Table of lattice parameter c and density of states near the Fermi level for crystals of space group Pm

Using revPBE in SIESTA, we calculate the lattice parameter c and density of states near the Fermi level for each of 11 crystals of space group Pm. The table shows the values.

\begin{tabular}{lrr}
\hline
crystal & c (Å) & DOS within 0.2 eV of the Fermi level (states/eV per atom) \\
\hline
ZrV3Si2Ge2 & 7.06 & 0.92 \\
ZrTi2PdSi4 & 7.03 & 0.62 \\
ZrTi2PtSi4 & 7.00 & 0.57 \\
ZrTi2NiSi4 & 6.94 & 0.62 \\
Ir4Si3Ge & 6.37 & 0.48 \\
Pd4Si3Ge & 6.36 & 0.28 \\
PdIr3Si3Ge & 6.29 & 0.24 \\
CoPdPt2Si4 & 6.04 & 0.29 \\
Co2Pt2Si3Ge & 6.03 & 0.27 \\
Ni2Pt2Si3Ge & 5.93 & 0.31 \\
Zn2PbSb & 5.70 & 0.40 \\
\hline
\end{tabular}

The density of states near the Fermi level ranges from 0.24 states/eV per atom for PdIr3Si3Ge to 0.92 states/eV per atom for ZrV3Si2Ge2. Sorting the rows by lattice parameter c shows that the density of states near the Fermi level mostly grows along with it, so a larger lattice parameter c tends to mean a higher density of states near the Fermi level. The tendency does not hold for PdIr3Si3Ge and Zn2PbSb. Although PdIr3Si3Ge has the larger lattice parameter c of the two, 6.29 Å against 5.70 Å, its density of states near the Fermi level of 0.24 states/eV per atom is lower than the 0.40 states/eV per atom of Zn2PbSb.